# Calculated gap between filled and empty levels, maximum shift of a host atom, outward shift of the neighbours and defect formation energy of point defects in crystals that contain oxygen

I ran PBEsol calculations in VASP for 9 point defects in crystals that contain oxygen, and the table gives the resulting gap between filled and empty levels, maximum shift of a host atom, outward shift of the neighbours and defect formation energy.

| crystal | crystal structure | defect | gap between filled and empty levels (eV) | max. shift of a host atom (Å) | mean outward shift of neighbours (Å) | defect formation energy (eV) |
|---|---|---|---|---|---|---|
| MgZnSnO4 | Imma | Zn-on-Mg antisite, cell of 28 atoms | 1.3 | 0.013 | -0.003 | 2.557 |
| Al3InO6 | R3 | Al-on-In antisite, cell of 40 atoms | 3.9 | 0.221 | -0.158 | -3.545 |
| ZrHf2TiO8 | P-42m | O vacancy (4-fold site), cell of 23 atoms | 0.7 | 0.140 | -0.140 | 5.800 |
| La2SO2 | P-3m1 | S vacancy, cell of 29 atoms | 0.2 | 0.018 | -0.002 | 4.896 |
| HfGe2SnO8 | Cmm2 | Hf-on-Ge antisite (site 2 of 2), cell of 24 atoms | 2.3 | 0.147 | 0.109 | -5.488 |
| NaLiNb2O6 | R3 | Li-on-Na antisite, cell of 40 atoms | 3.2 | 0.134 | -0.080 | -0.282 |
| MgZnO2 | P-6m2 | Zn-on-Mg antisite, cell of 32 atoms | 1.1 | 0.041 | 0.018 | 2.715 |
| GeO2 | P3_221 | Ge vacancy, cell of 26 atoms | 0.3 | 0.627 | -0.209 | 12.020 |
| SnSiO4 | P2_1 | O vacancy (site 2 of 4), cell of 23 atoms | 2.8 | 0.581 | -0.163 | 3.507 |

- The Zn-on-Mg antisite in MgZnSnO4 shows the smallest maximum shift of a host atom (0.013 Å), and the Ge vacancy in GeO2 the largest (0.627 Å).
- On the whole, the maximum shift of a host atom runs against the outward shift of the neighbours: where the outward shift of the neighbours is larger, the maximum shift of a host atom is usually smaller.
- Compare the Hf-on-Ge antisite in HfGe2SnO8 with the Zn-on-Mg antisite in MgZnSnO4. The outward shift of the neighbours is 0.109 Å for the Hf-on-Ge antisite in HfGe2SnO8 and -0.003 Å for the Zn-on-Mg antisite in MgZnSnO4, so it is larger for the Hf-on-Ge antisite in HfGe2SnO8, yet the maximum shift of a host atom of the Hf-on-Ge antisite in HfGe2SnO8, 0.147 Å, is larger than the 0.013 Å of the Zn-on-Mg antisite in MgZnSnO4.

These are neutral defects. Their energies correspond to atoms being exchanged with the pure elements.